# Shear modulus, bulk modulus and formation energy for crystals that contain iridium

The table lists the shear modulus, bulk modulus and formation energy of 20 crystals that contain iridium. All values were calculated with MACE-MPA-0 in MACE 0.3.16.

| crystal | structure | shear modulus (GPa) | bulk modulus (GPa) | formation energy (eV/atom) |
|---|---|---|---|---|
| Co2RhIr | R-3m | 137.47 | 248.94 | 0.071 |
| Co2Ir | C2/m | 134.39 | 244.62 | 0.053 |
| Co2Ir | C2/c | 123.63 | 238.55 | 0.015 |
| Ti2Co3Ir3 | R-3m | 116.98 | 234.24 | -0.462 |
| Ta2Co5Ir | Amm2 | 104.98 | 258.09 | -0.296 |
| ZrIr2MoSi2 | Pmn2_1 | 97.39 | 227.82 | -0.841 |
| FeNi4Ir2Ge | P4/mmm | 88.95 | 220.72 | -0.110 |
| Co3IrSi4 | Pm | 80.32 | 175.04 | -0.562 |
| CoNi6IrSi8 | Pm | 75.84 | 171.73 | -0.538 |
| Nb2CoIr | P4/mmm | 68.38 | 225.01 | -0.281 |
| Ni2Ir2SiGe | P-6m2 | 65.64 | 262.94 | -0.288 |
| FeCoIrSi | F-43m | 58.88 | 245.18 | -0.313 |
| NbAl2Ir | I-4m2 | 54.43 | 181.18 | -0.488 |
| Al8Cu2PtIr | C222 | 52.50 | 148.53 | -0.473 |
| Al3CuPtIr | P4mm | 46.97 | 185.05 | -0.702 |
| Na4IrRuO6 | C2 | 45.03 | 87.90 | -1.396 |
| Co2IrRuSi8 | Cmmm | 34.17 | 168.99 | -0.433 |
| Zr4Cu3Ir | P4/mmm | 33.69 | 119.27 | -0.311 |
| CoPdIr2Si8 | R-3m | 31.30 | 166.46 | -0.401 |
| Ir2RuSi6 | P-3m1 | 13.55 | 180.53 | -0.438 |

In most cases, where the shear modulus is higher, the bulk modulus is higher. Not all pairs follow the trend. Ti2Co3Ir3 has a higher shear modulus than Ni2Ir2SiGe (116.98 GPa vs. 65.64 GPa). Its bulk modulus is lower, though: 234.24 GPa vs. 262.94 GPa. The bulk modulus spans from 87.90 GPa for Na4IrRuO6 to 262.94 GPa for Ni2Ir2SiGe. Mean bulk modulus: 145.81 GPa for the 3 crystals that contain ruthenium, 209.02 GPa for the others.